Here we list 8 crystals of space group C2 together with their band gap and formation energy. The values are results of PBE calculations that we run in Quantum ESPRESSO. We take the mean atomic mass from the formula, not from the calculations.

| crystal | band gap (eV) | mean atomic mass (u) | formation energy (eV/atom) |
|---|---|---|---|
| Au10SnBi | 0.0 | 191.4 | 0.00 |
| Ag6TeSCl2 | 0.5 | 87.8 | -0.20 |
| MgHfIn6O12 | 1.1 | 54.2 | -1.80 |
| Ge3SeS5 | 2.0 | 50.8 | -0.33 |
| CdSi2SnO7 | 2.6 | 36.3 | -2.12 |
| Li4Cd2SiGeO8 | 2.7 | 30.1 | -1.94 |
| Na6TaNbO16 | 2.8 | 27.8 | -1.34 |
| Na2HfWO6 | 3.5 | 50.4 | -2.48 |

In most cases, a larger band gap goes together with a lower formation energy. The tendency does not hold for Na6TaNbO16 and CdSi2SnO7. With 2.8 eV against 2.6 eV, Na6TaNbO16 has the larger band gap, yet its formation energy (-1.34 eV/atom) is higher than that of CdSi2SnO7 (-2.12 eV/atom). At the top of the range for formation energy stands Au10SnBi with 0.00 eV/atom. At the bottom stands Na2HfWO6 with -2.48 eV/atom. Averaging the formation energy gives -1.94 eV/atom over the 5 crystals that contain oxygen and -0.18 eV/atom over the others.